## Calculated defect formation energy, density of states near the Fermi level and maximum shift of a host atom of tin vacancies in crystals that contain tin

Below are 10 tin vacancies in crystals that contain tin, each with its defect formation energy, density of states near the Fermi level and maximum shift of a host atom as calculated with r2SCAN in VASP.

| crystal | crystal structure | defect | defect formation energy (eV) | DOS within 0.4 eV of the Fermi level (states/eV per atom) | max. shift of a host atom (Å) |
|---|---|---|---|---|---|
| Si5GeSn2 | R3m | Sn vacancy (site 1 of 2), cell of 31 atoms | 1.7 | 0.11 | 2.814 |
| Si5Ge4Sn3C4 | P3m1 | Sn vacancy (next to 3 C), cell of 47 atoms | 1.8 | 0.19 | 2.449 |
| Ge2Sn5C3 | P3m1 | Sn vacancy (site 5 of 5), cell of 29 atoms | -0.1 | 0.18 | 2.328 |
| Si3Sn | C2/m | Sn vacancy, cell of 31 atoms | 1.5 | 0.16 | 0.704 |
| Si4SnC | Imm2 | Sn vacancy, cell of 29 atoms | 0.8 | 0.18 | 0.590 |
| Si5Sn3 | P3m1 | Sn vacancy (next to 1 Si and 3 Sn), cell of 31 atoms | 0.2 | 0.23 | 0.576 |
| YAuSn | P6_3mc | Sn vacancy, cell of 35 atoms | 2.8 | 0.28 | 0.417 |
| InNi3Sn2 | P6/mmm | Sn vacancy, cell of 35 atoms | 2.1 | 0.45 | 0.253 |
| Ag2AuSn | P4/mmm | Sn vacancy, cell of 31 atoms | 0.6 | 0.30 | 0.067 |
| MnAuSn | half-Heusler | Sn vacancy, cell of 23 atoms | 2.3 | 0.31 | 0.036 |

The table shows a tendency for the density of states near the Fermi level to decrease as the maximum shift of a host atom increases. The Sn vacancy in Si5Ge4Sn3C4 departs from this tendency: its maximum shift of a host atom is larger than that of the Sn vacancy in Si3Sn (2.449 Å against 0.704 Å), yet its density of states near the Fermi level is higher (0.19 states/eV per atom against 0.16 states/eV per atom).

Each defect is neutral, and its energy is given for exchange of atoms with the pure elements.